Using the unnamed code with PBEsol, the mean nearest-neighbour distance and work function were calculated for 8 films that contain titanium, and the results are collected in the table below.

| crystal | crystal structure | film | mean nearest-neighbour distance (Å) | work function (eV) |
|---|---|---|---|---|
| TiCr2S4(001) | C2/m | 5.3 Å | 2.3127 | 4.87 |
| Ti2Ni3Pt3(111) | – | 9 Å, Ni at the surface | 2.4743 | 4.74 |
| ZrTi2TaSi4(100) | – | 10 Å, Ta at the surface | 2.5488 | 4.14 |
| TiW2(100) | Fmmm | 6.3 Å | 2.5993 | 3.97 |
| Ti3Cr2N5(100) | C2/m | 17.0 Å | 1.9726 | 3.66 |
| TiO(10-11) | P-62m | 4.7 Å | 1.9438 | 3.40 |
| ZrTi3B2C2(100) | – | 9 Å, Zr at the surface | 2.0159 | 3.11 |
| TiNiO3(0001) | R-3 | 4.5 Å | 1.8118 | 2.20 |

Of the crystals in the table, TiCr2S4(001) has the largest work function, at 4.87 eV, and TiNiO3(0001) has the smallest work function, at 2.20 eV. On the whole, the mean nearest-neighbour distance tends to be larger where the work function is larger. An exception is TiCr2S4(001): its work function is larger than that of TiW2(100) (4.87 eV against 3.97 eV), yet its mean nearest-neighbour distance is smaller (2.3127 Å against 2.5993 Å).